# Maximum atomic spin moment and density of states near the Fermi level of point defects in crystals that contain zirconium from calculation

The table below collects the calculated maximum atomic spin moment and density of states near the Fermi level of 7 point defects in crystals that contain zirconium, obtained with PBE in SIESTA. Structural relaxation preceded these calculations and was done with PBEsol.

| crystal | crystal structure | defect | max. spin moment of an atom (μB) | DOS within 0.4 eV of the Fermi level (states/eV per atom) |
|---|---|---|---|---|
| ZrCoNiSi2 | I-4m2 | Ta-doped, cell of 25 atoms | 0.3 | 0.653 |
| ZrTiN2 | R-3m | 25% V | 1.2 | 0.374 |
| ZrHfTiN3 | P3m1 | V-doped, cell of 24 atoms | 1.4 | 0.358 |
| ZrVAl6 | P4/mmm | Al-on-V antisite, cell of 32 atoms | 1.5 | 0.490 |
| ZrFe2 | cubic Laves | Zr-on-Fe antisite, cell of 24 atoms | 1.7 | 0.916 |
| ZrTiH2 | Pmmm | Mn-doped, cell of 32 atoms | 3.1 | 0.581 |
| Zr2TiN3 | P-3m1 | Mn-doped, cell of 24 atoms | 3.9 | 0.374 |

Within this set, knowing the density of states near the Fermi level gives no clear indication of the maximum atomic spin moment. Of the crystals listed, Mn-doped Zr2TiN3 has the largest maximum atomic spin moment, 3.9 μB, and Ta-doped ZrCoNiSi2 the smallest, 0.3 μB. Splitting the table, the 4 crystals that contain titanium average 2.4 μB in maximum atomic spin moment, and the rest 1.2 μB.